# Density of states near the Fermi level and mean nearest-neighbour distance of films with (100) faces

The table lists density of states near the Fermi level and mean nearest-neighbour distance for 13 films with (100) faces. We compute every value with PBEsol, running GPAW.

```
crystal         crystal structure                     film  DOS within 0.2 eV of the Fermi level (states/eV per atom)  mean nearest-neighbour distance (Å)
Ta5Ga9Pd6(100)                  –  10 Å, Pd at the surface                                                       0.73                                2.631
MnP(100)                     Pnma                    5.2 Å                                                       0.71                                2.279
Mn2Ga5(100)                P4/mbm                    4.3 Å                                                       0.66                                2.446
Ti2SiGe(100)               Pmn2_1                    5.5 Å                                                       0.62                                2.484
WP(100)                      Pnma                   11.4 Å                                                       0.46                                2.443
ZnAl4Ni(100)                 I422                   12.1 Å                                                       0.44                                2.446
Al4CuRh(100)                 I422                   12.0 Å                                                       0.43                                2.498
In4CuAg(100)                 I422                    6.8 Å                                                       0.40                                2.720
Ta5NbC6(100)                 C2/m                    9.4 Å                                                       0.39                                2.159
W2MoSi6(100)                    –  12 Å, Si at the surface                                                       0.34                                2.499
Hf4TiC5(100)                 C2/m                   18.6 Å                                                       0.30                                2.198
Cu2Sb(100)                 P4/nmm                    9.9 Å                                                       0.29                                2.527
GeC3(100)                    Imm2                    4.2 Å                                                       0.20                                1.564
```

We find no clear link between mean nearest-neighbour distance and density of states near the Fermi level across this table. With 2.484 Å for Ti2SiGe(100) and 2.499 Å for W2MoSi6(100), the mean nearest-neighbour distance barely differs, yet we get 0.62 states/eV per atom and 0.34 states/eV per atom for the density of states near the Fermi level. If we scan the mean nearest-neighbour distance column, In4CuAg(100) comes out on top and GeC3(100) ends up at the bottom.